This table collects the maximum atomic spin moment and density of 9 crystals of space group R-3m that contain oxygen. The values come from PBEsol calculations carried out in VASP 6.6.1.

```
crystal     max. spin moment of an atom (μB)  density (g/cm³)
MgCr4O8                                 2.64            4.392
LiCrO2                                  2.81            4.348
ErTaS2O2                                2.61            8.187
NaCrO2                                  2.83            4.375
CoCu3Pd4O8                              0.19            7.769
Ti2Mn3NiO8                              4.26            4.862
Gd2SeO                                  6.74            9.118
KCrO2                                   2.83            4.312
MgFeO2                                  3.54            4.951
```

The data give no clear trend of density with maximum atomic spin moment. Of all entries, Gd2SeO has the largest maximum atomic spin moment, at 6.74 μB. CoCu3Pd4O8 has the smallest, at 0.19 μB. MgCr4O8 and ErTaS2O2 have nearly the same maximum atomic spin moment, 2.64 μB and 2.61 μB, but clearly different densities, 4.392 g/cm³ and 8.187 g/cm³.